Using the unnamed code with r2SCAN, we computed density, volume per atom and band gap for 9 crystals that contain magnesium. The values follow. The mean atomic mass is not a calculated result but follows from the formula.

| crystal | mean atomic mass (u) | density (g/cm³) | volume per atom (Å³) | band gap (eV) |
|---|---|---|---|---|
| MgZrAl2O6 (P4/mmm) | 27 | 4.647 | 9.49 | 2.339 |
| Mg2ZnO3 (P6_3/mmc) | 27 | 4.042 | 11.09 | 2.767 |
| Mg4SiGeSn2N8 (P1) | 34 | 4.543 | 12.51 | 2.575 |
| Mg2Ni3P (R-3m) | 43 | 5.614 | 12.60 | 0.000 |
| SrMgF4 (P4/mmm) | 31 | 3.997 | 13.01 | 6.517 |
| MgAlAu2 (P6_3/mmc) | 111 | 10.350 | 17.86 | 0.000 |
| MgCdSi2As2P2 (P-4) | 51 | 3.767 | 22.30 | 1.659 |
| Mg3Zn2Hg3Se8 (Cmm2) | 90 | 5.630 | 26.50 | 1.046 |
| Mg2Hg3Te5 (I-4m2) | 129 | 6.150 | 34.79 | 0.667 |

Of all entries, Mg2Hg3Te5 has the largest volume per atom, at 34.79 Å³, and MgZrAl2O6 the smallest, at 9.49 Å³. Broadly, a crystal with a larger volume per atom also has a higher mean atomic mass. An exception: SrMgF4 has the larger volume per atom (13.01 Å³ against 12.51 Å³ for Mg4SiGeSn2N8) but a lower mean atomic mass (31 u against 34 u).